Table of ionisation energy, mean nearest-neighbour distance and band gap for films that contain oxygen

The table lists ionisation energy, mean nearest-neighbour distance and band gap for 11 films that contain oxygen. All values were calculated with PBEsol in CP2K 2026.2.

| crystal | crystal structure | film | ionisation energy (eV) | mean nearest-neighbour distance (Å) | band gap (eV) |
|---|---|---|---|---|---|
| TiO2(001) | I4_1/amd | 14.3 Å | 6.26 | 1.9320 | 1.35 |
| ZnCdO2(010) | Pmc2_1 | 18.0 Å | 5.63 | 2.0159 | 0.27 |
| Sr2TiO4(100) | I4/mmm | 3.9 Å | 4.21 | 2.0466 | 3.09 |
| BiSbTeO2(101) | – | 8 Å, Sb at the surface | 4.63 | 2.3501 | 0.80 |
| ZnO(110) | P4_2/mnm | 13.7 Å | 6.11 | 1.9231 | 0.95 |
| ZnMoO4(110) | P2/c | 7.2 Å | 8.09 | 1.8181 | 2.31 |
| Ta2O5(010) | Cmmm | 6.6 Å | 5.62 | 1.9137 | 1.90 |
| Rb3Sr3Se2C3O7F3(11-20) | – | 8 Å, Se at the surface | 4.93 | 1.8950 | 2.74 |
| ZrGeO4(001) | I4_1/a | 5.3 Å | 7.44 | 1.8498 | 3.48 |
| SnO2(001) | Pa-3 | 5.2 Å | 7.40 | 2.0455 | 0.86 |
| LaZnSbO(100) | – | 8 Å, Sb at the surface | 2.88 | 2.4617 | 0.41 |

At 8.09 eV, the ionisation energy of ZnMoO4(110) is the highest here. The ionisation energy of LaZnSbO(100), 2.88 eV, is the lowest. A larger mean nearest-neighbour distance goes with a lower ionisation energy in most cases here.

SnO2(001) and Rb3Sr3Se2C3O7F3(11-20) go against this. The mean nearest-neighbour distance of SnO2(001) is larger, 2.0455 Å against 1.8950 Å. Yet its ionisation energy is higher, 7.40 eV against 4.93 eV. The mean nearest-neighbour distance of Sr2TiO4(100) (2.0466 Å) is close to that of SnO2(001) (2.0455 Å). The ionisation energy, though, is 4.21 eV for Sr2TiO4(100) and 7.40 eV for SnO2(001).